**Maximum atomic spin moment and maximum gap near the Fermi level: results for point defects in crystals that contain magnesium**

Calculations with LDA in CP2K 2026.2 gave maximum atomic spin moment and maximum gap near the Fermi level for 7 point defects in crystals that contain magnesium, as tabulated below. The calculations used structures previously relaxed with PBEsol.

```
crystal    crystal structure                                      defect  max. spin moment of an atom (μB)  max. gap near the Fermi level (eV)
MgZn3O4                   Cm                  Mn-doped, cell of 48 atoms                              4.59                                 0.6
MgZnGeO4                Imma                   N-doped, cell of 28 atoms                              0.57                                 1.0
Mg2SiSnN4                I-4  Mg vacancy (site 2 of 2), cell of 31 atoms                              0.52                                 1.2
Mg3MnO4                 C2/m         Mg-on-Mn antisite, cell of 32 atoms                              4.72                                 1.2
MgZnO2                  C2/m                   P-doped, cell of 32 atoms                              0.46                                 1.4
MgSe2O5                 Pbcn                  In-doped, cell of 32 atoms                              0.28                                 2.5
Mg2TiGeO6                 R3  Mg vacancy (site 2 of 2), cell of 39 atoms                              0.38                                 3.0
```

Of all entries, the Mg vacancy in Mg2TiGeO6 shows the largest maximum gap near the Fermi level and Mn-doped MgZn3O4 the smallest: 3.0 eV against 0.6 eV. Crystals with a larger maximum gap near the Fermi level mostly have a smaller maximum atomic spin moment. The Mg-on-Mn antisite in Mg3MnO4 and N-doped MgZnGeO4 do not fit this pattern. Maximum gap near the Fermi level is larger for the Mg-on-Mn antisite in Mg3MnO4 (1.2 eV against 1.0 eV), while its maximum atomic spin moment is larger (4.72 μB against 0.57 μB). Of the crystals, 3 contain zinc. Their maximum gap near the Fermi level averages 1.0 eV, against 2.0 eV for the remainder.